The table lists the minimum direct gaps of 10 crystals that contain aluminium, as calculated with r2SCAN+rVV10 in VASP 6.6.1. Prior to these calculations, the structures were relaxed with r2SCAN. The mean atomic mass listed in the table is obtained from the formula alone.

```
crystal       structure  minimum direct gap (eV)  mean atomic mass (u)
TaNbAl2O8          Immm                      2.0                    38
Al2O3            Cmc2_1                      4.9                    20
Sc2AlInN4            Cm                      1.9                    36
AlGa2As3           P3m1                      1.2                    65
La2Al3BiO9        P-3m1                      3.4                    47
Al2In4Sb3As3         C2                      0.6                    92
Al2GaN3           P-3m1                      4.8                    28
Y3Sc3AlN7            Cm                      1.3                    38
Sc3AlInN5           R3m                      2.0                    35
Sc3AlGa3N7           Cm                      1.7                    34
```

- A larger minimum direct gap is in general accompanied by a lower mean atomic mass.
- The tendency is not followed by La2Al3BiO9 and Sc3AlGa3N7. Although the minimum direct gap of La2Al3BiO9 is larger (3.4 eV against 1.7 eV), its mean atomic mass is higher than that of Sc3AlGa3N7 (47 u against 34 u).
- The largest minimum direct gap in the table is found for Al2O3 (4.9 eV), the smallest for Al2In4Sb3As3 (0.6 eV).